Crystals of space group Cm, calculated density and band gap

Calculated values (revPBE, SIESTA) of the density and band gap for 10 crystals of space group Cm follow. Unlike the other columns, the mean atomic mass needs no calculation beyond the formula.

| crystal | density (g/cm³) | band gap (eV) | mean atomic mass (u) |
|---|---|---|---|
| ScTa2GaO8 | 6.26 | 3.541 | 50 |
| GaPN2O | 3.86 | 3.273 | 29 |
| LaLuTaAsO8 | 7.36 | 2.005 | 58 |
| Mg2Zn2TeSe3 | 3.97 | 1.463 | 68 |
| Sc4AlGaN6 | 3.86 | 1.078 | 30 |
| Mg2Hg2TeSe3 | 5.29 | 0.460 | 102 |
| AlGa5Bi6 | 6.47 | 0.000 | 136 |
| Hg4TeSeS2 | 7.46 | 0.000 | 134 |
| Sr2ZnPdSi6 | 4.36 | 0.000 | 52 |
| ZrHfCN | 9.78 | 0.000 | 74 |

Crystals with a higher mean atomic mass mostly have a higher density as well. Mg2Zn2TeSe3 and ScTa2GaO8 do not fit. The mean atomic mass is higher for Mg2Zn2TeSe3 (68 u against 50 u), while the density of Mg2Zn2TeSe3 is lower (3.97 g/cm³ against 6.26 g/cm³). Why is Mg2Zn2TeSe3 less dense than ScTa2GaO8 despite heavier atoms? Its volume per atom is larger (28.44 Å³ against 13.36 Å³), and this accounts for the difference. Mg2Hg2TeSe3 and LaLuTaAsO8 also break the trend. Mg2Hg2TeSe3 has the higher mean atomic mass, 102 u against 58 u, yet its density is lower than that of LaLuTaAsO8, 5.29 g/cm³ against 7.36 g/cm³. Mg2Hg2TeSe3 is less dense than LaLuTaAsO8 although its atoms are heavier. The reason is that they take up more room: 31.96 Å³ against 13.11 Å³ per atom.

Remark: with revPBE, volumes are usually a little above measured ones, and densities a little below.